The following table summarises calculated net spin moment per atom, formation energy, density and mean nearest-neighbour distance for 7 crystals of four elements, obtained with PBE in VASP.

| crystal | structure | net moment per atom (μB) | formation energy (eV/atom) | density (g/cm³) | mean nearest-neighbour distance (Å) |
|---|---|---|---|---|---|
| Cs2IrI3Cl3 | R3m | 0.1 | -1.04 | 4.40 | 2.8074 |
| LaAl2FeO6 | R32 | 0.5 | -2.56 | 5.49 | 1.9654 |
| Li4IrRuO6 | C2 | 0.2 | -1.48 | 6.26 | 2.0490 |
| CdCuGe2O6 | R3 | 0.1 | -1.25 | 6.27 | 1.9548 |
| BaMnBiAs | I4/mmm | 0.0 | -0.61 | 6.78 | 2.9673 |
| GaInCo2Cu2 | P-6m2 | 0.3 | 0.10 | 8.75 | 2.4518 |
| AlCoAgPt | P4mm | 0.3 | -0.16 | 11.18 | 2.5763 |

- On the whole, the density follows the formation energy, with crystals of higher formation energy mostly showing a higher density.
- Comparing Cs2IrI3Cl3 with Li4IrRuO6 shows a departure from the tendency: Cs2IrI3Cl3 has the higher formation energy (-1.04 eV/atom versus -1.48 eV/atom) but the lower density (4.40 g/cm³ versus 6.26 g/cm³).
- The 3 crystals that contain oxygen have a mean formation energy of -1.76 eV/atom, while the mean for the remaining crystals is -0.43 eV/atom.
- The two ends of the range in formation energy are marked by GaInCo2Cu2, with 0.10 eV/atom, and by LaAl2FeO6, with -2.56 eV/atom.

Compared with measurement, PBE generally overestimates volumes slightly, which leads to slightly low densities.